For 20 crystals that contain zinc I calculated the band gap and mean nearest-neighbour distance with PBEsol, using VASP, and collected the results below. The mean atomic mass is simply taken from each formula and isn't part of the calculated results.

```
crystal      structure  band gap (eV)  mean nearest-neighbour distance (Å)  mean atomic mass (u)
ZnCdCuTe3         Imm2          0.000                                2.607                104.02
La6ZnSiC2       P4/mmm          0.000                                2.748                 95.09
ZnSi2SnO6         C2/c          3.163                                1.715                 33.63
ZnTe         rock salt          0.000                                2.831                 96.49
MgZnCd3O5           Cm          0.214                                2.037                 50.69
Zn3TeS2             R3          0.991                                2.372                 64.64
ZnSiSbAs           R3m          0.000                                2.423                 72.54
Zn2Al3            C2/m          0.000                                2.777                 42.34
PrZnPO            R-3m          0.000                                2.354                 63.32
ZnCd3Te2Se2       Amm2          0.391                                2.610                101.97
Zn3HgSeS3           Pm          0.608                                2.371                 71.49
ZnSiCS            P3m1          1.281                                2.032                 34.38
K8ZnHgAs2P2         Pm          0.842                                2.882                 56.47
Zn5Te4S            R3m          0.494                                2.533                 86.94
ZnCdSnO4          Pmma          0.476                                2.033                 51.50
ZnBeO2          Pmn2_1          2.308                                1.719                 26.60
Zn2Hg2Te3Se         Pm          0.000                                2.594                124.21
ZnSO4             Pnma          3.996                                1.564                 26.91
Zn2SnO4           Pbam          1.260                                1.955                 44.78
ZnSe          wurtzite          1.275                                2.441                 72.18
```

On the whole, band gap goes down as mean atomic mass goes up: where the mean atomic mass is higher, the band gap tends to be smaller. This does not hold for ZnSe and Zn2Al3, though: the mean atomic mass of ZnSe is higher (72.18 u compared with 42.34 u), yet its band gap is larger than that of Zn2Al3 (1.275 eV compared with 0.000 eV).

7 of the crystals contain oxygen. Their band gap averages 1.631 eV, while the others come to 0.452 eV. A similar mean atomic mass doesn't mean a similar band gap. ZnBeO2 has 26.60 u and ZnSO4 has 26.91 u, but their band gap comes out at 2.308 eV and 3.996 eV.

Keep in mind that some of these crystals exist only on paper. Calculations of this kind don't show which ones can be made.